**Results for crystals of space group R-3m: density of states near the Fermi level, density and formation energy**

Below are 6 crystals of space group R-3m. For each, the density of states near the Fermi level, density and formation energy were calculated. The calculations used r2SCAN in the unnamed code.

| crystal | DOS within 0.2 eV of the Fermi level (states/eV per atom) | density (g/cm³) | formation energy (eV/atom) |
|---|---|---|---|
| Sc2AsTe | 0.466 | 5.3 | −1.5325 |
| TaNiSi4 | 0.413 | 6.6 | −0.2013 |
| BaHfH6 | 0.068 | 7.3 | −0.2412 |
| NaPd4Sb2 | 0.477 | 8.2 | −0.4229 |
| Ac4MgHgGe2 | 0.863 | 8.4 | −0.4514 |
| Lu3N2 | 0.546 | 11.1 | −1.5904 |

The density ranges from 5.3 g/cm³ for Sc2AsTe to 11.1 g/cm³ for Lu3N2. Where the density is higher, the density of states near the Fermi level is mostly higher too. Check BaHfH6 and Sc2AsTe for yourself. BaHfH6 has the higher density (7.3 g/cm³, against 5.3 g/cm³ for Sc2AsTe), yet its density of states near the Fermi level (0.068 states/eV per atom) is lower than that of Sc2AsTe (0.466 states/eV per atom).